Calculated defect formation energy and maximum shift of a host atom of point defects in crystals that contain bismuth

The table lists defect formation energy and maximum shift of a host atom for 18 point defects in crystals that contain bismuth. All values were calculated with MACE-MPA-0 in MACE.

| crystal | crystal structure | defect | defect formation energy (eV) | max. shift of a host atom (Å) |
|---|---|---|---|---|
| LaAl2BiO6 | I-42m | Al vacancy, cell of 39 atoms | 8.91 | 0.60 |
| ZrCoBi | half-Heusler | Bi-on-Co antisite, cell of 24 atoms | 5.92 | 0.30 |
| Li3BiO4 | P2/c | Li vacancy (site 2 of 3), cell of 31 atoms | 4.02 | 0.28 |
| Bi2TeO2 | I4/mmm | Te interstitial, cell of 26 atoms | 3.08 | 0.78 |
| Sr6BiSbN2 | Fm-3m | Sr vacancy, cell of 29 atoms | 2.43 | 0.24 |
| BiSb3Te2Se4 | – | Sb vacancy (site 3 of 3), sheet, cell of 19 atoms | 1.56 | 0.25 |
| Al2BiAs | P3m1 | As interstitial, cell of 37 atoms | 1.24 | 1.34 |
| BiSb3Te4Se2 | – | Sb-on-Se antisite (next to 1 Bi and 5 Sb), sheet, cell of 20 atoms | 1.18 | 0.10 |
| Ga2InBiP2 | P3m1 | Bi-on-Ga antisite (next to 3 Bi and 1 P), cell of 24 atoms | 1.11 | 1.29 |
| GeBi2Te2Se2 | – | Ge vacancy, sheet, cell of 27 atoms | 1.02 | 0.18 |
| BiSbTe3 | – | Sb-on-Te antisite (next to 2 Bi and 1 Sb), sheet, cell of 20 atoms | 0.75 | 0.10 |
| YBi | rock salt | H interstitial, cell of 33 atoms | 0.61 | 0.26 |
| KMgBi | P4/nmm | Ar interstitial, cell of 25 atoms | 0.53 | 0.07 |
| LaPtBi | half-Heusler | H interstitial, cell of 25 atoms | 0.45 | 0.08 |
| SnBiSbTe4 | – | Bi-on-Sn antisite, sheet, cell of 28 atoms | 0.13 | 0.08 |
| Li4CuAgBi2 | R3m | Ag-on-Cu antisite, cell of 32 atoms | −0.29 | 0.10 |
| GeBi2Te4 | – | Bi-on-Ge antisite, sheet, cell of 28 atoms | −0.45 | 0.19 |
| ScBiSO2 | P-6m2 | Sc-on-Bi antisite, cell of 30 atoms | −5.23 | 0.18 |

A higher defect formation energy mostly goes with a larger maximum shift of a host atom here. Against this trend, the maximum shift of a host atom of the Ar interstitial in KMgBi (0.07 Å) is smaller than that of the Sc-on-Bi antisite in ScBiSO2 (0.18 Å), even though the defect formation energy of the Ar interstitial in KMgBi (0.53 eV) is higher than that of the Sc-on-Bi antisite in ScBiSO2 (−5.23 eV). At 1.34 Å, the maximum shift of a host atom of the As interstitial in Al2BiAs is the largest in the table. The smallest is that of the Ar interstitial in KMgBi, at 0.07 Å. The defects are neutral. Their energies are for atoms exchanged with the pure elements.